We calculated the bulk modulus, mean nearest-neighbour distance and Young's modulus of 15 crystals of three elements with EAM, using LAMMPS, and collected the results in the table below. The mean atomic mass is set by the formula alone, not by the calculations.

```
crystal    structure  bulk modulus (GPa)  mean nearest-neighbour distance (Å)  Young's modulus (GPa)  mean atomic mass (u)
TiTaCu        P4/nmm                 106                                2.708                    107                  97.5
Fe2NiPd         P3m1                 132                                2.549                    112                  69.2
Fe6Ni5Pt      P4/mmm                 141                                2.509                    122                  68.6
FeCo2Pt         Pmmm                 179                                2.495                    131                  92.2
AuPd3Pt         Pmmn                 195                                2.744                    132                 142.3
Ta8Co3Ni        P422                 162                                2.576                    135                 140.3
Fe3Co10Pd       P3m1                 170                                2.504                    144                  61.7
Co3Cu2Pt3        R3m                 183                                2.568                    148                 111.1
CoNi2Pd         C2/m                 159                                2.534                    153                  70.7
FeCo2Ni         P4mm                 161                                2.506                    156                  58.1
Fe2CoPd         Cmcm                 180                                2.483                    157                  69.3
Co2NiPd         Cmmm                 167                                2.582                    158                  70.7
Fe4Co3Ni      I4/mmm                 172                                2.454                    165                  57.4
FeCoNi2         R-3m                 160                                2.504                    166                  58.0
TiTaW6          Pmmm                 260                                2.756                    330                 166.5
```

TiTaW6 has the largest mean nearest-neighbour distance in the table, at 2.756 Å. Fe4Co3Ni has the smallest mean nearest-neighbour distance, at 2.454 Å. There is a clear tendency here. Where the mean atomic mass is higher, the mean nearest-neighbour distance is usually larger too. FeCo2Pt and Fe2NiPd are an exception. FeCo2Pt has a higher mean atomic mass than Fe2NiPd (92.2 u and 69.2 u), but a smaller mean nearest-neighbour distance (2.495 Å and 2.549 Å).